The density and volume per atom given here for 11 crystals of space group P-3m1 came from PBE calculations run in the unnamed plane-wave code. The column of mean atomic mass was derived from the chemical formula alone and was not calculated.

| crystal | density (g/cm³) | mean atomic mass (u) | volume per atom (Å³) |
|---|---|---|---|
| Si2B2C | 2.8 | 18 | 10.7 |
| ScS4 | 2.4 | 35 | 23.6 |
| NbNiS4 | 3.7 | 47 | 20.7 |
| Si2PbO3 | 4.7 | 52 | 18.2 |
| Al3NiPd2 | 7.1 | 59 | 13.8 |
| Sc7W | 4.4 | 62 | 23.4 |
| Zn2Br3 | 4.4 | 74 | 27.8 |
| Ga2SnSe4 | 5.0 | 82 | 27.0 |
| Sc2Ta | 7.0 | 90 | 21.4 |
| ZrIn2Te2 | 6.1 | 115 | 31.3 |
| RhIr2 | 18.7 | 162 | 14.4 |

In most pairs of crystals, the one with the higher density also had the higher mean atomic mass. Al3NiPd2 and Ga2SnSe4 did not fit this. The density of Al3NiPd2 was higher (7.1 g/cm³ against 5.0 g/cm³), but its mean atomic mass, 59 u, was lower than the 82 u of Ga2SnSe4. Although the atoms of Ga2SnSe4 are heavier than those of Al3NiPd2, Ga2SnSe4 has the lower density. This is because its volume per atom, 27.0 Å³, exceeds that of Al3NiPd2, 13.8 Å³, by enough to outweigh the greater mass. Of all entries, RhIr2 had the highest density, at 18.7 g/cm³, and ScS4 the lowest, at 2.4 g/cm³. With PBE, volumes usually came out slightly above measured values, and densities slightly below.